Listed below are 13 films with (110) faces together with their electron affinity and minimum direct gap. All values were calculated with LDA using GPAW.

| crystal | crystal structure | film | electron affinity (eV) | minimum direct gap (eV) |
|---|---|---|---|---|
| Zn2Ge2As3P(110) | – | 8 Å, P at the surface | 4.85 | 0.85 |
| Sn(110) | diamond | 7.1 Å, H-capped | 3.99 | 0.97 |
| Pb2SeS(110) | P4/mmm | 8.9 Å | 3.97 | 0.52 |
| ScInN2(110) | P4/mmm | 9.0 Å | 3.93 | 0.72 |
| GaSb(110) | zinc blende | 4.3 Å | 3.86 | 1.35 |
| Si(110) | diamond | 7.7 Å, H-capped | 3.77 | 1.08 |
| SiGe(110) | zinc blende | 5.9 Å, H-capped | 3.38 | 1.42 |
| SiC(110) | zinc blende | 6.2 Å, H-capped | 2.96 | 2.37 |
| ZrO2(110) | I4_1/amd | 7.0 Å | 2.86 | 3.28 |
| Na2S(110) | antifluorite | 15.8 Å | 2.61 | 2.33 |
| RbBr(110) | CsCl type | 5.6 Å | 1.80 | 3.69 |
| CsRb2Cl3(110) | – | 8 Å, Rb at the surface | 1.69 | 4.15 |
| SrO(110) | rock salt | 7.2 Å | 1.54 | 1.97 |

In general, the minimum direct gap is smaller where the electron affinity is larger. This does not hold for every pair. ZrO2(110) has a larger electron affinity than SrO(110) (2.86 eV against 1.54 eV), but a larger minimum direct gap (3.28 eV against 1.97 eV).